# Computed band gap, electron affinity and effective hole mass for sheets that contain sulfur

For 7 sheets that contain sulfur, we calculated band gap, electron affinity and effective hole mass with LDA in GPAW 26.7.0. The results are in the table. All crystal structures had been relaxed with PBEsol before these calculations.

```
crystal	band gap (eV)	electron affinity (eV)	hole mass (mₑ)
Pb3SO6	2.6	3.5	1.2
Sn3SO6	2.2	3.6	1.1
As2S3	2.0	3.7	0.7
As4SeS5	1.9	3.7	0.6
As2Se2S	1.6	3.7	0.4
HfSeS	0.5	5.3	0.2
ZrSeS	0.5	5.5	0.2
```

Of all crystals here, ZrSeS has the largest electron affinity (5.5 eV) and Pb3SO6 the smallest electron affinity (3.5 eV). The effective hole mass and the electron affinity mostly run against each other: a larger effective hole mass usually means a smaller electron affinity.